# Table: minimum optical phonon frequency and Poisson's ratio of crystals of space group Pmn2_1

Each row of the table is one of 9 crystals of space group Pmn2_1. The columns hold minimum optical phonon frequency and Poisson's ratio, and these were computed in MACE with MACE-MPA-0.

| crystal | min. optical phonon at Γ (cm⁻¹) | Poisson's ratio |
|---|---|---|
| CoPtGe2 | 62 | 0.32 |
| ZrVN | 51 | 0.35 |
| FeTeSe | 94 | 0.16 |
| Al2PCl | 43 | 0.36 |
| Ti2SiGe | 114 | 0.28 |
| MnCo2WP2 | 95 | 0.25 |
| FeNiSi2 | 143 | 0.25 |
| HfIr2MoSi2 | 76 | 0.33 |
| IrRuSi2 | 86 | 0.28 |

Of all the crystals here, Al2PCl has the highest Poisson's ratio, with 0.36. The lowest Poisson's ratio is found for FeTeSe, with 0.16. On the whole, a higher minimum optical phonon frequency goes with a lower Poisson's ratio in this table. A few crystals may not follow this. The tendency does not hold everywhere. Take Ti2SiGe and FeTeSe. The minimum optical phonon frequency of Ti2SiGe is 114 cm⁻¹ and that of FeTeSe is 94 cm⁻¹, so Ti2SiGe has the higher minimum optical phonon frequency. Even so, the Poisson's ratio of Ti2SiGe is higher than that of FeTeSe, 0.28 compared with 0.16.